# Work function and density of states near the Fermi level of films with (100) faces that contain molybdenum

The table contains 12 films with (100) faces that contain molybdenum together with their work function and density of states near the Fermi level, which were calculated with PBE in CP2K.

```
crystal          crystal structure                     film  work function (eV)  DOS within 0.2 eV of the Fermi level (states/eV per atom)
PtMo(100)                     Pmma                    4.5 Å                4.94                                                        1.3
CoMoSi(100)                   Pnma                    9.1 Å                4.84                                                        1.0
MoGe2(100)                    Pnma                    9.5 Å                4.75                                                        0.6
MoP2(100)                     C2/m                    3.7 Å                4.66                                                        0.6
WMoSi4(100)                   Cmmm                    4.6 Å                4.41                                                        0.7
NbW2Mo2(100)                  C2/m                   13.1 Å                4.37                                                        0.7
Nb2WMo2(100)                     –   13 Å, W at the surface                4.20                                                        0.8
TaMo(100)                        –  10 Å, Ta at the surface                3.89                                                        1.3
TiMo3N2(100)                  Imm2                    8.5 Å                3.77                                                        0.8
Ta4Nb3Mo11(100)                  –   8 Å, Ta at the surface                3.71                                                        0.9
RbRuMoAs2(100)               I-4m2                    5.8 Å                3.62                                                        1.1
NbMo5(100)                       –   8 Å, Mo at the surface                3.50                                                        0.8
```

No clear relation between density of states near the Fermi level and work function could be seen in this table. The largest work function in the table was found for PtMo(100), at 4.94 eV, while the smallest work function was that of NbMo5(100), at 3.50 eV.